Data for point defects in crystals that contain yttrium: distance to the site's neighbours and change in volume per atom

The following table contains calculated values of the distance to the site's neighbours and change in volume per atom for 11 point defects in crystals that contain yttrium. The calculations were carried out in UPET with PET-MAD-S 1.6.

```
crystal     crystal structure                      defect  mean distance to neighbours (Å)  change in volume (%)
YSc6N7                   C2/m                     14.3% S                             2.51                  7.50
YSc2In2N5                 R3m                       5% Si                             2.49                  4.50
YNi2Si2                I4/mmm  In-doped, cell of 25 atoms                             2.54                  3.13
YNbBe2SiGe               P3m1                      25% Sb                             2.33                  3.07
YCuAs2                 P4/nmm  Sn-doped, cell of 32 atoms                             2.59                  1.33
Y3Pt4                     R-3  Ag-doped, cell of 28 atoms                             2.92                  0.58
Y5Si3                P6_3/mcm  Ge-doped, cell of 32 atoms                             3.23                  0.15
YOs2                 P6_3/mmc                    8.33% Ca                             3.16                 −0.07
YSc2InN4               I4/mmm  Ga-doped, cell of 32 atoms                             2.31                 −0.33
YSb                 rock salt  Hf-doped, cell of 32 atoms                             2.98                 −1.32
KYF4                     R-3m  Na-doped, cell of 24 atoms                             2.42                 −3.16
```

In this set of crystals, the change in volume per atom shows no clear dependence on the distance to the site's neighbours.